# Calculated density and mean nearest-neighbour distance of crystals that contain nitrogen

The table lists the density and mean nearest-neighbour distance of 10 crystals that contain nitrogen, calculated with PBE in Quantum ESPRESSO 7.5. We take the mean atomic mass from the formula, not from the calculations. Calculations of this kind do not show whether all of these crystals can be made, and some of them exist only on paper.

| crystal | structure | mean atomic mass (u) | density (g/cm³) | mean nearest-neighbour distance (Å) |
|---|---|---|---|---|
| Y2ScBN4 | I4/mmm | 36 | 4.766 | 1.964 |
| CdSiN2 | R3m | 42 | 5.586 | 1.845 |
| B3Sb2N | P3m1 | 48 | 5.505 | 1.955 |
| ScGaIn2N4 | P3m1 | 50 | 5.679 | 2.082 |
| HfGeN2O | Cc | 59 | 5.572 | 1.843 |
| Zr2HfCN2 | I4mm | 67 | 9.013 | 2.288 |
| Zr2Hf2CN3 | R-3m | 74 | 10.117 | 2.275 |
| TaN | wurtzite | 97 | 12.331 | 1.978 |
| In2AgAuI2N2 | C2 | 102 | 6.750 | 2.336 |
| Cd2BiTe6N | P31m | 121 | 7.039 | 2.677 |

Of all entries, Cd2BiTe6N reaches the largest mean nearest-neighbour distance (2.677 Å), while HfGeN2O shows the smallest (1.843 Å). Where the mean nearest-neighbour distance is larger, the mean atomic mass is mostly higher too. Counter to this tendency, the mean atomic mass of Y2ScBN4 (36 u) is lower than that of HfGeN2O (59 u), even though the mean nearest-neighbour distance of Y2ScBN4 is larger (1.964 Å vs 1.843 Å). A further exception is Zr2HfCN2. Compared with TaN, it shows a larger mean nearest-neighbour distance (2.288 Å versus 1.978 Å) but a mean atomic mass that is lower (67 u versus 97 u). Y2ScBN4 and TaN have nearly the same mean nearest-neighbour distance (1.964 Å and 1.978 Å) but clearly different values of the mean atomic mass (36 u and 97 u).